The table below lists the density of states near the Fermi level, degree of spin polarisation near the Fermi level and net spin moment per atom of 6 crystals of space group Cmmm, calculated with PBEsol in the unnamed plane-wave code. You do not need a calculation for the mean atomic mass: it is determined by the formula alone.

| crystal | mean atomic mass (u) | DOS within 0.2 eV of the Fermi level (states/eV per atom) | degree of spin polarisation (%) | net moment per atom (μB) |
|---|---|---|---|---|
| BaCu3O4 | 49.0 | 0.323 | 1 | 0.061 |
| TiRuO4 | 35.5 | 0.563 | 37 | 0.173 |
| Li2FeCl4 | 30.2 | 0.588 | 100 | 0.571 |
| Fe2NiPt | 91.4 | 0.629 | 38 | 1.585 |
| VBiSe4 | 96.0 | 0.739 | 39 | 0.110 |
| Fe5Ni | 56.3 | 1.042 | 14 | 1.925 |

If you compare the density of states near the Fermi level and the net spin moment per atom column, you will see that a higher density of states near the Fermi level mostly goes with a larger net spin moment per atom. Not every pair fits. Take VBiSe4 (density of states near the Fermi level 0.739 states/eV per atom, net spin moment per atom 0.110 μB) and Li2FeCl4 (density of states near the Fermi level 0.588 states/eV per atom, net spin moment per atom 0.571 μB): VBiSe4 has the higher density of states near the Fermi level, yet its net spin moment per atom is smaller. The 3 crystals that contain iron have a mean net spin moment per atom of 1.360 μB, the others one of 0.115 μB.